Table of density of states near the Fermi level, formation energy and volume per atom for crystals that contain zirconium

For 11 crystals that contain zirconium, the density of states near the Fermi level, formation energy and volume per atom were calculated with r2SCAN using the unnamed code, and the results are collected below. The column for the mean atomic mass is taken from the formula rather than from the calculations.

| crystal | DOS within 0.2 eV of the Fermi level (states/eV per atom) | formation energy (eV/atom) | mean atomic mass (u) | volume per atom (Å³) |
|---|---|---|---|---|
| Lu3ZrTe4 (Pm-3m) | 0.78 | −1.0850 | 140.82 | 26.81 |
| ScZr3 (Cu3Au type) | 1.48 | 0.0443 | 79.66 | 23.42 |
| ZrAu7Pt (Imm2) | 0.50 | −0.2200 | 185.01 | 17.71 |
| Zr2AlRh4Sb (R-3m) | 0.38 | −0.8982 | 92.85 | 16.52 |
| Zr2RuB (P6_3/mmc) | 0.81 | −0.2826 | 73.58 | 16.46 |
| ZrIr3 (P6_3/mmc) | 0.59 | −0.7453 | 166.97 | 15.59 |
| ZrTiC (R3m) | 0.57 | −0.7367 | 50.37 | 15.17 |
| Zr2HfC3 (I4/mmm) | 0.12 | −1.0875 | 66.16 | 12.88 |
| Zr2HfNbN4 (P-6m2) | 0.35 | −1.7200 | 63.73 | 11.56 |
| Zr2TiN3 (P-3m1) | 0.34 | −1.9031 | 45.39 | 11.21 |
| ZrTiMo2N4 (P4mm) | 0.61 | −1.0373 | 48.38 | 10.44 |

The formation energy mostly rises along with the density of states near the Fermi level. Lu3ZrTe4 does not fit this tendency. Its density of states near the Fermi level is higher than that of ZrAu7Pt (0.78 states/eV per atom against 0.50 states/eV per atom), yet its formation energy is lower (−1.0850 eV/atom against −0.2200 eV/atom).

Whether all of these crystals can be made is not something these calculations show. A few of them exist only on paper.